Crystals with the Heusler structure: calculated bulk modulus, lattice parameter a and elastic constant C11

The table below gives the bulk modulus, lattice parameter a and elastic constant C11 for 9 crystals with the Heusler structure. All values were obtained from PET-OMat-S calculations carried out in UPET 0.3.1.

```
crystal  bulk modulus (GPa)  a (Å)  C11 (GPa)
TiAl2Pt               137.0   6.24        177
TiGa2Ag                87.7   6.45        104
ZnNi2Si               170.7   5.69        194
Mn2CrSn                40.1   6.07         82
CuRh2Sn               173.5   6.21        223
V2WMo                 227.8   6.15        345
Al2CoCu               145.0   5.83        180
Ac2ZnSn                41.7   8.03         55
TaFeRu2               226.4   6.18        316
```

The elastic constant C11 ranges from 55 GPa for Ac2ZnSn to 345 GPa for V2WMo. For the majority of entries, a crystal whose bulk modulus is higher than that of another also has a higher elastic constant C11. This trend is not without exceptions. Ac2ZnSn has a higher bulk modulus than Mn2CrSn (41.7 GPa against 40.1 GPa), yet its elastic constant C11 is lower (55 GPa against 82 GPa). A mean elastic constant C11 of 120 GPa is found for the 3 crystals that contain tin, and one of 219 GPa for all others.